### Notes on maximum gap near the Fermi level and distance to the site's neighbours of point defects in crystals that contain indium

The table below lists the maximum gap near the Fermi level and distance to the site's neighbours of 14 point defects in crystals that contain indium, which I calculated with r2SCAN in the unnamed code.

\begin{tabular}{lrrrr}
\hline
crystal & crystal structure & defect & max. gap near the Fermi level (eV) & mean distance to neighbours (Å) \\
\hline
InF3 & R-3c & 25\% Sn & 4.18 & 2.0892 \\
Al2Ga3InN6 & Cm & 11.1\% Ge & 2.13 & 1.9032 \\
ScInN2 & P3m1 & 16.7\% Ti & 1.88 & 1.9396 \\
In2Ge2O7 & Fd-3m & Sb-doped, cell of 44 atoms & 1.79 & 1.9707 \\
NbInO4 & P2/c & Pb-doped, cell of 24 atoms & 1.71 & 2.3019 \\
AlGaInAsP2 & Cm & Ge-doped, cell of 36 atoms & 1.38 & 2.4580 \\
Ba2In2O5 & Ima2 & S-doped, cell of 36 atoms & 1.32 & 2.4270 \\
Zn3GaInO6 & R3m & Sn-doped, cell of 44 atoms & 1.26 & 2.1130 \\
Al2In2As3P & Fmm2 & 25\% Hg & 1.04 & 2.6165 \\
In2S3 & R-3c & Ga-doped, cell of 30 atoms & 0.96 & 2.5132 \\
Al2In2SbAs3 & Pmm2 & P-doped, cell of 32 atoms & 0.81 & 2.5041 \\
InO & I4/mmm & 5.56\% Pb & 0.64 & 2.2847 \\
In3AgP2Te2 & P-4m2 & 25\% Ge & 0.41 & 2.6032 \\
In7As4P3 & R3 & Se-doped, cell of 28 atoms & 0.32 & 2.7490 \\
\hline
\end{tabular}

Sorting by maximum gap near the Fermi level roughly reverses the order by distance to the site's neighbours, since larger maximum gaps near the Fermi level tend to come with smaller distances to the site's neighbours. Ge-doped AlGaInAsP2 and InO with 5.56% Pb go against this. Ge-doped AlGaInAsP2 has the larger maximum gap near the Fermi level of the two, 1.38 eV compared with 0.64 eV, but its distance to the site's neighbours, 2.4580 Å, is larger than the 2.2847 Å of InO with 5.56% Pb. InF3 with 25% Sn has the largest maximum gap near the Fermi level in the table, 4.18 eV, and Se-doped In7As4P3 has the smallest maximum gap near the Fermi level, 0.32 eV. The 4 crystals that contain phosphorus have a mean maximum gap near the Fermi level of 0.79 eV, the others one of 1.67 eV.